## Crystals that contain tantalum: computed Young's modulus and volume per atom

Using UPET at the PET-MAD-S 1.6 level, we obtain the Young's modulus and volume per atom of 13 crystals that contain tantalum, listed in the table.

| crystal | structure | Young's modulus (GPa) | volume per atom (Å³) |
|---|---|---|---|
| Ta5VN6 | P-6 | 407.71 | 11.1 |
| TaV6 | I4/mmm | 77.60 | 14.2 |
| HfTa2C3 | Cmmm | 377.43 | 11.5 |
| TaNbC2 | P2/m | 331.71 | 11.2 |
| Ta3Nb3AsP5 | Cm | 249.24 | 16.1 |
| Hf2TiTaNbC5 | Imm2 | 421.49 | 11.5 |
| TaC | P6_3/mmc | 281.41 | 13.0 |
| Ti3Ta3Al2C4 | P-3m1 | 296.95 | 12.9 |
| Hf2TaNbN4 | P-6m2 | 438.53 | 11.0 |
| Hf2TaNbC4 | Imma | 410.90 | 11.7 |
| Zr2Ta3NbSn2 | Pm | 132.53 | 19.7 |
| TaNbBiAs | Cm | 198.10 | 20.0 |
| ZrTaSiGe | Pm | 207.63 | 16.8 |

The Young's modulus is highest for Hf2TaNbN4, at 438.53 GPa, and lowest for TaV6, at 77.60 GPa. The Young's modulus and the volume per atom tend to run in opposite directions: where the Young's modulus is higher, the volume per atom is usually smaller. A comparison of Hf2TaNbC4 and TaNbC2 runs against this tendency. Hf2TaNbC4 has the higher Young's modulus of the two (410.90 GPa against 331.71 GPa), while its volume per atom (11.7 Å³) is larger than that of TaNbC2 (11.2 Å³). The 4 crystals that contain hafnium have a mean Young's modulus of 412.09 GPa, and the others have one of 242.54 GPa.